We calculated density and mean nearest-neighbour distance for 7 crystals that contain tantalum. The method was MS2. The program was VASP. The results are listed below. Unlike the other columns, the mean atomic mass needs no calculation. It is fixed by the formula.

```
crystal            density (g/cm³)  mean nearest-neighbour distance (Å)  mean atomic mass (u)
TaVO5 (P2/m)                   6.6                                1.877                 44.56
Ta2W2Si3Ge (Pmm2)             12.1                                2.563                110.81
ZrTa3C4 (Cmmm)                12.4                                2.232                 85.26
TaMo2 (P4/mmm)                12.8                                2.746                124.28
Ta3MoC4 (Pm-3m)               13.2                                2.213                 85.86
TaW2MoN4 (Amm2)               14.2                                2.176                 87.58
Ta3Sn (Pm-3n)                 15.1                                2.709                165.39
```

The mean nearest-neighbour distance ranges from 1.877 Å for TaVO5 to 2.746 Å for TaMo2. Where the mean atomic mass is higher, the mean nearest-neighbour distance is usually larger too. Compare TaW2MoN4 with ZrTa3C4. The mean atomic mass of TaW2MoN4, 87.58 u, is higher than the 85.26 u of ZrTa3C4. The mean nearest-neighbour distance of TaW2MoN4, 2.176 Å, is smaller than the 2.232 Å of ZrTa3C4. This goes against the tendency.